**Band gaps in crystals of four elements**

This table reports calculated band gaps for 10 crystals of four elements. The calculations used PBEsol+D3(BJ) in GPAW. The calculations used structures previously relaxed with r2SCAN. The column for mean atomic mass is derived from the formula and does not depend on the calculations.

| crystal | structure | band gap (eV) | mean atomic mass (u) |
|---|---|---|---|
| AlGa2In2P5 | C2 | 1.3 | 55.1 |
| InAg2BSe4 | I-4 | 0.4 | 82.2 |
| BaGaBO4 | Pnma | 3.7 | 40.3 |
| GaInAsN | Cm | 0.0 | 68.4 |
| Al2GaIn2Sb5 | Cm | 0.3 | 96.2 |
| BaGeH2O4 | I-42d | 4.3 | 34.5 |
| ZnCu2GeS4 | Ama2 | 0.0 | 49.2 |
| AlGa4InN6 | P3 | 1.8 | 42.1 |
| ZnAl4CdSe8 | C2 | 2.0 | 65.5 |
| ZnSn2PbO6 | R3 | 0.8 | 60.6 |

For the 3 crystals that contain oxygen, the band gap averages 2.9 eV. The other crystals average 0.8 eV. Crystals with a larger band gap tend to have a lower mean atomic mass. ZnAl4CdSe8 and ZnCu2GeS4 run counter to this trend. The band gap is 2.0 eV for ZnAl4CdSe8 and 0.0 eV for ZnCu2GeS4, whereas the mean atomic mass is 65.5 u and 49.2 u, so that the mean atomic mass of ZnAl4CdSe8 is higher despite its larger band gap.